Below are the work function, mean nearest-neighbour distance and density of states near the Fermi level of 12 films with (110) faces that contain aluminium. They were calculated with the unnamed plane-wave code, using PBE.

| crystal | crystal structure | film | work function (eV) | mean nearest-neighbour distance (Å) | DOS within 0.2 eV of the Fermi level (states/eV per atom) |
|---|---|---|---|---|---|
| AlCo(110) | CsCl type | 8.0 Å | 4.85 | 2.437 | 0.731 |
| Mn4Al6Co5Ni5(110) | – | 10 Å, Mn at the surface | 4.75 | 2.446 | 0.642 |
| Al2CoCu(110) | P4/mmm | 10.2 Å | 4.69 | 2.471 | 0.445 |
| Al2Cu(110) | antifluorite | 12.3 Å | 4.52 | 2.497 | 0.400 |
| Ti2Al3Ru5(110) | – | 11 Å, Ti at the surface | 4.71 | 2.580 | 0.710 |
| AlRu(110) | CsCl type | 6.4 Å | 4.71 | 2.581 | 0.982 |
| Ti2AlPt(110) | – | 8 Å, Pt at the surface | 3.92 | 2.687 | 1.127 |
| TiTaAl8(110) | P2/m | 10.2 Å | 4.16 | 2.702 | 0.671 |
| Ti2AlGa(110) | Pmmm | 9.3 Å | 4.28 | 2.774 | 1.126 |
| Al3Ag(110) | P2/c | 14.3 Å | 4.21 | 2.774 | 0.330 |
| TiAl(110) | – | 8 Å, Al at the surface | 4.05 | 2.780 | 1.115 |
| Ti2AlHg(110) | – | 8 Å, Hg at the surface | 4.15 | 2.825 | 1.161 |

As a tendency, the work function was smaller for crystals with a larger mean nearest-neighbour distance. Ti2AlGa(110) was an exception when compared with Ti2AlPt(110). Its mean nearest-neighbour distance was larger, 2.774 Å against 2.687 Å, and yet its work function was larger, 4.28 eV against 3.92 eV. Averaged over the 3 crystals that contain cobalt, the work function was 4.76 eV. For the remaining crystals the mean was 4.30 eV.